This data set holds 7 crystals that contain aluminium with their product of resistivity and mean free path and density of states near the Fermi level, all calculated with PBEsol using GPAW.

```
crystal             resistivity × mean free path (×10⁻¹⁶ Ω m²)  DOS within 0.2 eV of the Fermi level (states/eV per atom)
TiAl2Rh (P4/mmm)                                          9.94                                                       0.73
TiAlCoCu (P4mm)                                          11.11                                                       0.70
TiAlCoRh (P4mm)                                          14.62                                                       0.63
ZrAl3 (Cu3Au type)                                        9.46                                                       0.45
Al3Ag (Cmmm)                                              7.02                                                       0.35
AlCu2Ag (P4mm)                                            8.33                                                       0.27
Al3Cu2 (P-3m1)                                           12.70                                                       0.25
```

TiAl2Rh came out with the highest density of states near the Fermi level (0.73 states/eV per atom), while Al3Cu2 had the lowest (0.25 states/eV per atom). Knowing the density of states near the Fermi level of a crystal here gave no clear indication of its product of resistivity and mean free path. Averaged over the 3 crystals that contain titanium, the density of states near the Fermi level was 0.69 states/eV per atom. For the remaining crystals the mean was 0.33 states/eV per atom.